This table holds calculated volume per atom and density for 11 crystals that contain silicon. The calculations used HISS+SOC and were run in the unnamed code. The mean atomic mass is not a calculated result. It follows from the formula.

```
crystal     structure  volume per atom (Å³)  mean atomic mass (u)  density (g/cm³)
HfNiSi2        Pmn2_1                13.774                 73.34             8.84
SiSn3O8          Cmmm                10.631                 42.68             6.67
NiPtSi2        Pmn2_1                13.247                 77.49             9.71
W4Si3Ge5         Imm2                14.136                 98.56            11.58
ZrHfTi2Si4         Pm                15.729                 59.72             6.31
TiNiSi2        Pmn2_1                12.569                 40.68             5.37
ZrSi2            Cmcm                16.431                 49.13             4.97
HfTi2NiSi4         Pm                15.035                 55.66             6.15
ZrNiSi2        Pmn2_1                14.030                 51.52             6.10
SiSeS          P4/mbm                19.349                 46.37             3.98
HfTi2WSi4          Pm                14.697                 71.30             8.06
```

A higher mean atomic mass tends to go with a higher density. This is a tendency, not a strict rule. Compare ZrNiSi2 with SiSn3O8. The mean atomic mass is 51.52 u for ZrNiSi2 and 42.68 u for SiSn3O8. The density is 6.10 g/cm³ for ZrNiSi2 and 6.67 g/cm³ for SiSn3O8, so ZrNiSi2 has the lower density despite its higher mean atomic mass.

The volume per atom of ZrNiSi2 is 14.030 Å³, against 10.631 Å³ for SiSn3O8. This explains why ZrNiSi2 is less dense despite its heavier atoms. Density is mean atomic mass over volume per atom. The density ranges from 3.98 g/cm³ for SiSeS to 11.58 g/cm³ for W4Si3Ge5. Consider TiNiSi2 5.37 g/cm³, ZrNiSi2 6.10 g/cm³, HfNiSi2 8.84 g/cm³. Only one element differs, moving down a group, and the density rises throughout.

These calculations do not tell us whether each crystal can be made. Some of them exist only on paper.